For this part of the report we calculated the formation energy and mean nearest-neighbour distance of 14 crystals that contain antimony using PBE+D3(BJ) in VASP, and the results are collected in the table. We did not need any calculation for the mean atomic mass, because it comes straight from the formula.

| crystal | structure | formation energy (eV/atom) | mean atomic mass (u) | mean nearest-neighbour distance (Å) |
|---|---|---|---|---|
| LiInBi7SbTe14 | Pm | -0.272 | 146 | 3.0271 |
| In4Sb4Te10SeS | P1 | -0.196 | 117 | 2.8583 |
| BiSb2Se3 | P3m1 | -0.276 | 115 | 2.8805 |
| InSbTe2Se | P2_1/m | -0.261 | 114 | 2.8750 |
| ScSbTe2Se2 | P-6m2 | -0.550 | 97 | 2.8643 |
| Sb2Se3 | Pnnm | -0.228 | 96 | 2.6939 |
| Sb2Se3 | C2/m | -0.240 | 96 | 2.6671 |
| BiSb3TeSe2S3 | Cm | -0.274 | 96 | 2.7680 |
| SbSI | Pnma | -0.542 | 94 | 2.7111 |
| Sb4Se5S | Pmn2_1 | -0.283 | 91 | 2.6564 |
| Sb2S2O | P4/nmm | -0.691 | 65 | 2.4246 |
| HfSb2H2O6 | P-3m1 | -1.417 | 47 | 1.8309 |
| SbPS4 | P3m1 | -0.114 | 47 | 2.4889 |
| Mg3SbP | Cmme | -0.345 | 45 | 2.6010 |

- Of all the crystals in the table, LiInBi7SbTe14 has the largest mean nearest-neighbour distance (3.0271 Å) and HfSb2H2O6 the smallest (1.8309 Å).
- Most of the time, the crystals whose mean nearest-neighbour distance is larger are also the ones whose mean atomic mass is higher.
- InSbTe2Se and In4Sb4Te10SeS depart from this pattern. The mean nearest-neighbour distance is larger for InSbTe2Se (2.8750 Å) than for In4Sb4Te10SeS (2.8583 Å), yet the mean atomic mass of InSbTe2Se, at 114 u, is lower than the 117 u found for In4Sb4Te10SeS.